Listed are 9 crystals of three elements with their Fermi velocity, density of states near the Fermi level and mean nearest-neighbour distance, as calculated by r2SCAN in VASP 6.6.1.

```
crystal	mean Fermi velocity (×10⁵ m/s)	DOS within 0.2 eV of the Fermi level (states/eV per atom)	mean nearest-neighbour distance (Å)
CaMg2Pb (P4/mmm)	7.12	0.52	3.171
NbPt2Mo (Pmm2)	5.47	0.48	2.764
InAgBi (Imm2)	9.86	0.41	3.119
GaInSe2 (R-3m)	5.73	0.20	2.847
NiPdSi (half-Heusler)	7.37	0.56	2.404
TiTaSi2 (Pmm2)	6.78	0.37	2.658
HfAlC2 (P4/mmm)	4.45	0.58	2.229
YCoC2 (Amm2)	2.34	0.36	1.828
In2TeS (P4/mmm)	9.23	0.35	2.979
```

- On the whole, the Fermi velocity is higher where the mean nearest-neighbour distance is larger, although the tendency is not strict.
- The tendency does not hold for GaInSe2 compared with NiPdSi. With mean nearest-neighbour distance values of 2.847 Å and 2.404 Å, their Fermi velocities are 5.73 ×10⁵ m/s and 7.37 ×10⁵ m/s, so the Fermi velocity of GaInSe2 is lower.
- The largest mean nearest-neighbour distance in the table is found for CaMg2Pb (3.171 Å), the smallest for YCoC2 (1.828 Å).